**Minimum direct gaps for a set of crystals of space group P6_3/mmc that contain oxygen**

For this exercise I calculated the minimum direct gaps of 6 crystals of space group P6_3/mmc that contain oxygen with revPBE, running SIESTA 5.4.2, and collected the results in the table below. For the structures themselves I relied on a prior relaxation with PBE. The mean atomic mass in the table is not a result of the calculations. It follows from the formula alone.

```
crystal   mean atomic mass (u)  minimum direct gap (eV)
Sc2Zn2O5                 33.41                      2.7
Zn2Ga2O5                 38.91                      1.2
Zn2Al2O5                 29.41                      2.2
NaNbO2                   36.97                      1.6
YAlO3                    32.78                      4.0
Zn2In2O5                 48.93                      0.9
```

A larger minimum direct gap tends to come with a lower mean atomic mass here, although the pattern is not strict. Compare Sc2Zn2O5 with Zn2Al2O5: with minimum direct gap values of 2.7 eV and 2.2 eV, the minimum direct gap of Sc2Zn2O5 is larger. Its mean atomic mass, however, is higher, at 33.41 u against 29.41 u.